Crystals of space group C2/m that contain cadmium: calculated band gap and formation energy

The following table contains calculated values of the band gap and formation energy for 8 crystals of space group C2/m that contain cadmium. The calculations were performed in Quantum ESPRESSO 7.5 with PBEsol. The mean atomic mass is not a calculated result. It follows directly from the chemical formula.

| crystal | band gap (eV) | mean atomic mass (u) | formation energy (eV/atom) |
|---|---|---|---|
| In2Cd | 0.000 | 114.02 | 0.03 |
| ZnCd2O3 | 0.000 | 56.37 | -1.12 |
| Mg2ZnCdSe4 | 0.432 | 67.79 | -0.82 |
| Ta2ZnCd3N6 | 0.931 | 70.71 | -0.25 |
| TaCd2N3 | 1.111 | 74.63 | -0.19 |
| Mg2ZnCdS4 | 1.219 | 44.33 | -1.00 |
| Mg2ZnCdO4 | 1.843 | 36.30 | -1.95 |
| Zn3CdF8 | 3.039 | 38.38 | -2.25 |

A monotonic decrease in band gap is seen down the group in the series Mg2ZnCdO4 1.843 eV, Mg2ZnCdS4 1.219 eV, Mg2ZnCdSe4 0.432 eV. The band gap tends to decrease as the mean atomic mass increases. Crystals whose mean atomic mass is higher mostly show a smaller band gap. One exception is TaCd2N3, compared with ZnCd2O3. Although the mean atomic mass of TaCd2N3 is higher (74.63 u against 56.37 u), its band gap (1.111 eV) is larger than that of ZnCd2O3 (0.000 eV).